## Computed volume per atom and density for crystals of space group C2/m that contain carbon

We ran PBEsol calculations in GPAW for 7 crystals of space group C2/m that contain carbon. The table shows the resulting volume per atom and density. The mean atomic mass is not a calculated result. It follows from the formula.

```
crystal    volume per atom (Å³)  density (g/cm³)  mean atomic mass (u)
Si6C5                      9.35            3.690                    21
ZnCd2C3N6                 12.06            4.708                    34
Ge6C5                     11.56            6.474                    45
Zr5HfC6                   12.62            7.752                    59
Sn6C5                     14.97            7.790                    70
TiTa3C2                   13.42           12.679                   102
Pb6C5                     17.59           11.186                   118
```

The largest volume per atom is found for Pb6C5 (17.59 Å³), the smallest volume per atom for Si6C5 (9.35 Å³). The volume per atom and the mean atomic mass mostly go together: a larger volume per atom usually means a higher mean atomic mass. Not all crystals follow this. ZnCd2C3N6 has a larger volume per atom than Ge6C5, 12.06 Å³ against 11.56 Å³. Its mean atomic mass, 34 u, is still lower than the 45 u of Ge6C5. The volume per atom goes up with each step down the group. The values are Si6C5 9.35 Å³, Ge6C5 11.56 Å³, Sn6C5 14.97 Å³, Pb6C5 17.59 Å³.